## Computed surface energy and mean nearest-neighbour distance of films with (110) faces

All 13 films with (110) faces in the table were run through the unnamed plane-wave code with r2SCAN to obtain their surface energy and mean nearest-neighbour distance.

| crystal | crystal structure | film | surface energy (J/m²) | mean nearest-neighbour distance (Å) |
|---|---|---|---|---|
| Li(110) | fcc | 10.7 Å | 0.53 | 3.06 |
| Y2ZnPt(110) | P4/mmm | 12.6 Å | 1.15 | 2.94 |
| GeSn4Te5(110) | I4 | 13.9 Å | 0.22 | 2.92 |
| YNiBi(110) | half-Heusler | 13.5 Å | 1.21 | 2.71 |
| MnRhSb(110) | half-Heusler | 10.6 Å | 1.22 | 2.58 |
| AlRh(110) | CsCl type | 8.5 Å | 2.04 | 2.53 |
| Al5Ni2PtRu2(110) | P4/mmm | 4.3 Å | 1.96 | 2.48 |
| AlCoAg(110) | I4mm | 12.2 Å | 1.68 | 2.46 |
| TiFe2Si(110) | Heusler | 9.9 Å | 3.03 | 2.40 |
| InN(110) | rock salt | 9.9 Å | 1.80 | 2.25 |
| ZrN(110) | rock salt | 14.5 Å | 2.79 | 2.23 |
| BeNi(110) | CsCl type | 3.7 Å | 2.59 | 2.20 |
| BN(110) | zinc blende | 11.5 Å | 2.98 | 1.53 |

The highest surface energy in the table belongs to TiFe2Si(110) (3.03 J/m²), the lowest surface energy to GeSn4Te5(110) (0.22 J/m²). As a rule, though with exceptions, the surface energy is lower in crystals whose mean nearest-neighbour distance is larger. Not every pair follows the tendency. The mean nearest-neighbour distance of TiFe2Si(110) is larger than that of BeNi(110) (2.40 Å versus 2.20 Å), while its surface energy of 3.03 J/m² is higher than the 2.59 J/m² of BeNi(110). Mean surface energy: 2.52 J/m² for the 3 crystals that contain nitrogen, 1.56 J/m² for all others.